# Films that contain selenium: ionisation energy, minimum direct gap and mean nearest-neighbour distance

The ionisation energy, minimum direct gap and mean nearest-neighbour distance given here for 6 films that contain selenium are computed values. They come from PBEsol+D3(BJ) calculations carried out with SIESTA 5.4.2.

```json
[
  {"crystal": "Zn3SeS2(010)", "crystal structure": "Imm2", "film": "11.6 Å", "ionisation energy (eV)": 5.86, "minimum direct gap (eV)": 2.2, "mean nearest-neighbour distance (Å)": 2.31},
  {"crystal": "ZnSe(110)", "crystal structure": "zinc blende", "film": "8.0 Å", "ionisation energy (eV)": 5.86, "minimum direct gap (eV)": 2.1, "mean nearest-neighbour distance (Å)": 2.42},
  {"crystal": "La3Ga3Se2O7(100)", "crystal structure": "–", "film": "8 Å, Se at the surface", "ionisation energy (eV)": 5.82, "minimum direct gap (eV)": 0.9, "mean nearest-neighbour distance (Å)": 2.11},
  {"crystal": "Cd2TeSe(100)", "crystal structure": "Pmn2_1", "film": "4.4 Å", "ionisation energy (eV)": 5.79, "minimum direct gap (eV)": 2.4, "mean nearest-neighbour distance (Å)": 2.64},
  {"crystal": "ZnCdSe2(11-20)", "crystal structure": "R3m", "film": "8.3 Å", "ionisation energy (eV)": 5.76, "minimum direct gap (eV)": 1.8, "mean nearest-neighbour distance (Å)": 2.47},
  {"crystal": "Li2Se(111)", "crystal structure": "antifluorite", "film": "6.9 Å", "ionisation energy (eV)": 4.44, "minimum direct gap (eV)": 3.5, "mean nearest-neighbour distance (Å)": 2.52}
]
```

Sorting by minimum direct gap roughly sorts the crystals by mean nearest-neighbour distance as well. Where the minimum direct gap is larger, the mean nearest-neighbour distance is usually larger. The trend does not hold for Zn3SeS2(010) and ZnCdSe2(11-20). Zn3SeS2(010) has a larger minimum direct gap than ZnCdSe2(11-20) (2.2 eV and 1.8 eV). Its mean nearest-neighbour distance of 2.31 Å is still smaller than the 2.47 Å of ZnCdSe2(11-20). Of all crystals listed, Li2Se(111) has the largest minimum direct gap (3.5 eV). La3Ga3Se2O7(100) has the smallest minimum direct gap (0.9 eV).